**Table of volume per atom, elastic constant C33 and elastic constant C12 for crystals of three elements**

The following volume per atom, elastic constant C33 and elastic constant C12 of 10 crystals of three elements were calculated with UPET 0.3.1 at the PET-OMat-S level.

```
crystal,structure,volume per atom (Å³),C33 (GPa),C12 (GPa)
TiSi2C3,I-4m2,11.442,312.16,39.59
CrCuS2,P-3m1,15.215,172.51,57.68
Li6Si2B,P-62m,13.115,199.26,21.21
RuMo5N6,P-3m1,10.006,699.80,211.48
Cd6HgTe7,R3m,36.466,58.42,25.46
Fe4CoNi3,P4mm,11.256,251.74,55.23
AlIn2Sb3,P-3m1,27.384,49.85,34.20
LaInAs,I4_1md,28.509,50.87,26.45
Ti2Cu2Ag,R3m,15.229,184.44,90.38
SnPbSe2,P4/mmm,28.982,113.81,50.87
```

RuMo5N6 has the highest elastic constant C33 in the table (699.80 GPa), and AlIn2Sb3 has the lowest elastic constant C33 (49.85 GPa). Where the volume per atom is larger, the elastic constant C33 is mostly lower. Compare Cd6HgTe7 with AlIn2Sb3: the volume per atom is 36.466 Å³ against 27.384 Å³, while the elastic constant C33 is 58.42 GPa against 49.85 GPa, so the elastic constant C33 of Cd6HgTe7 is higher despite its larger volume per atom.